## The density, mean nearest-neighbour distance and minimum optical phonon frequency of crystals that contain oxygen

Calculated density, mean nearest-neighbour distance and minimum optical phonon frequency are given for 9 crystals that contain oxygen. The calculations were done with MACE-MPA-0 in MACE 0.3.16.

| crystal | structure | density (g/cm³) | mean nearest-neighbour distance (Å) | min. optical phonon at Γ (cm⁻¹) |
|---|---|---|---|---|
| WGeO5 | Amm2 | 6.09 | 1.8902 | 80.88 |
| Ba3SrSn2O8 | Amm2 | 6.17 | 2.2422 | -51.32 |
| TiRuPb2O6 | I4/m | 8.65 | 2.1298 | -30.89 |
| TiTaN2O | Fmmm | 7.79 | 2.0291 | -319.50 |
| BaSc2HfO6 | R32 | 6.18 | 2.0716 | -223.28 |
| KInSeO | Pmm2 | 3.93 | 2.3823 | 31.08 |
| La4CoPdO8 | C2/m | 6.60 | 2.1493 | -159.53 |
| AlNO4 | P2_1 | 2.49 | 1.4362 | 55.51 |
| ZrGe3O8 | P2/m | 5.71 | 1.9354 | 124.60 |

Of all entries, the minimum optical phonon frequency of ZrGe3O8 is highest (124.60 cm⁻¹). That of TiTaN2O is lowest (-319.50 cm⁻¹). The density and the minimum optical phonon frequency tend to move in opposite directions. A higher density is mostly found with a lower minimum optical phonon frequency. One exception is TiRuPb2O6 compared with BaSc2HfO6: TiRuPb2O6 has the higher density of the two (8.65 g/cm³ against 6.18 g/cm³), yet its minimum optical phonon frequency is higher (-30.89 cm⁻¹ against -223.28 cm⁻¹). Nearly equal density does not mean equal minimum optical phonon frequency here. WGeO5 has 6.09 g/cm³ and 80.88 cm⁻¹. BaSc2HfO6 has 6.18 g/cm³ and -223.28 cm⁻¹.

Negative values in the table stand for imaginary frequencies. Where such a value appears, the structure is not stable in the form given.